Calculated band gaps for crystals of three elements

Listed here are 17 crystals of three elements together with their band gaps, which were obtained from LDA+U calculations in SIESTA 5.4.2. The geometries used here come from an earlier relaxation with r2SCAN. Unlike the other columns, the mean atomic mass comes from the formula alone, not from the calculations.

| crystal | structure | mean atomic mass (u) | band gap (eV) |
|---|---|---|---|
| RbFeF3 | cubic perovskite | 39.7 | 0.000 |
| TiWO5 | I4mm | 44.5 | 0.774 |
| Ge3SnO8 | C2/m | 38.7 | 1.024 |
| ZrWO5 | I4mm | 50.7 | 1.215 |
| HfWO5 | I4mm | 63.2 | 1.334 |
| Ti3Bi4O12 | I4/mmm | 61.7 | 1.374 |
| AlCuS2 | R-3m | 38.7 | 1.546 |
| NbFeO4 | P2/c | 35.5 | 1.624 |
| WSnO5 | I4mm | 54.6 | 1.973 |
| SrTiO3 | I4/mcm | 36.7 | 2.179 |
| AlCuO2 | R-3m | 30.6 | 2.219 |
| HfTiO4 | Pc | 48.4 | 3.098 |
| RbMnF3 | cubic perovskite | 39.5 | 3.806 |
| SrHfO3 | I4/mcm | 62.8 | 3.921 |
| RbNiF3 | cubic perovskite | 40.2 | 4.448 |
| MgHf2O5 | Cmcm | 57.7 | 4.812 |
| RbMgF3 | cubic perovskite | 33.4 | 6.995 |

Comparing the band gap with the mean atomic mass across the table reveals no systematic trend. On average, crystals that contain fluorine (4 of them) show a band gap of 3.812 eV, and the others one of 2.084 eV.